Computed lattice parameter b, lattice parameter c and formation energy across crystals of space group Fddd

For 6 crystals of space group Fddd, the lattice parameter b, lattice parameter c and formation energy were calculated in SIESTA at the RPBE level and are listed below.

```
crystal  b (Å)   c (Å)  formation energy (eV/atom)
CsC8     8.732  24.426                      -0.161
NaC8     8.741  18.788                      -0.072
Al2Co    8.798  16.234                      -0.395
BaC8     8.764  20.960                      -0.160
RbC8     8.736  23.024                      -0.134
KC8      8.739  21.735                      -0.127
```

At the top of the formation energy range sits NaC8 with -0.072 eV/atom. At the bottom is Al2Co with -0.395 eV/atom. Sorting by lattice parameter b does not bring the formation energies into any recognisable pattern. Each step in NaC8 -0.072 eV/atom, KC8 -0.127 eV/atom, RbC8 -0.134 eV/atom, CsC8 -0.161 eV/atom swaps one element for a heavier member of the same group, and each step lowers the formation energy.